Quantum ESPRESSO 7.5 was used to compute the heat capacity at 300 K, Young's modulus and maximum zone-centre phonon frequency without LO shift of 16 crystals of two elements with PBE. The table collects the results.

```
crystal	isobaric heat capacity at 300 K (J/(K·mol of atoms))	Young's modulus (GPa)	max. phonon at Γ, no LO shift (cm⁻¹)
BeO (wurtzite)	13.2	370.7	859
HfC (rock salt)	19.3	439.3	426
BeSe (zinc blende)	20.0	129.7	495
AlP (zinc blende)	20.8	118.9	427
Li2S (antifluorite)	21.6	78.0	372
AlAs (zinc blende)	22.2	99.8	346
AlSb (zinc blende)	23.0	73.0	304
Mg2Si (antifluorite)	23.0	106.9	273
AlIr (CsCl type)	23.0	237.5	278
Li2Te (antifluorite)	23.2	45.0	296
ZnSe (zinc blende)	23.9	70.5	195
CdSe (zinc blende)	24.2	40.5	155
MgSe (rock salt)	24.4	101.7	176
Na2S (antifluorite)	24.4	44.3	196
SrSe (rock salt)	24.8	66.8	128
BaTe (rock salt)	25.2	41.7	89
```

As a rule, the heat capacity at 300 K goes down as the maximum zone-centre phonon frequency without LO shift goes up. It is a tendency, not a law. Not every crystal fits. Li2Te has a higher maximum zone-centre phonon frequency without LO shift than Mg2Si, 296 cm⁻¹ against 273 cm⁻¹. Yet its heat capacity at 300 K is higher, 23.2 J/(K·mol of atoms) against 23.0 J/(K·mol of atoms).

The heat capacity at 300 K ranges from 13.2 J/(K·mol of atoms) for BeO up to 25.2 J/(K·mol of atoms) for BaTe. Look at AlP 20.8 J/(K·mol of atoms), AlAs 22.2 J/(K·mol of atoms), AlSb 23.0 J/(K·mol of atoms). Only one element changes, down a single group, and the heat capacity at 300 K goes up every time.